# Crystals of three elements: band gaps

Below are 11 crystals of three elements with their band gaps, calculated with PBE using Quantum ESPRESSO. The structures come from an earlier relaxation with r2SCAN. No calculation was needed for the mean atomic mass. It is fixed by each formula.

| crystal | band gap (eV) | mean atomic mass (u) |
|---|---|---|
| PbZrO3 (Cmcm) | 2.2 | 69.28 |
| InCuAg (I4mm) | 0.0 | 95.41 |
| NaSbF6 (Fm-3m) | 5.3 | 32.34 |
| CuPtMo2 (P4mm) | 0.0 | 112.63 |
| Li2PtCl6 (Fm-3m) | 1.6 | 46.85 |
| TlCuO (P4_322) | 0.5 | 94.64 |
| Ge5SnN8 (R-3m) | 1.4 | 42.42 |
| YTaO4 (P2/c) | 4.1 | 55.64 |
| AgPtRu2 (P3m1) | 0.0 | 126.27 |
| CaMg3F8 (Pm-3m) | 6.4 | 22.08 |
| In2SbN (P-4m2) | 0.0 | 91.35 |

Crystals that contain copper (3 of them) average 0.2 eV in band gap, against 2.6 eV for the remainder. Where the mean atomic mass is higher, the band gap is usually smaller. Compare PbZrO3 and Ge5SnN8. The mean atomic mass is 69.28 u for PbZrO3 and 42.42 u for Ge5SnN8, so PbZrO3 has the higher mean atomic mass. Still, its band gap of 2.2 eV is larger than the 1.4 eV of Ge5SnN8. Measured band gaps are usually larger than those calculated with PBE.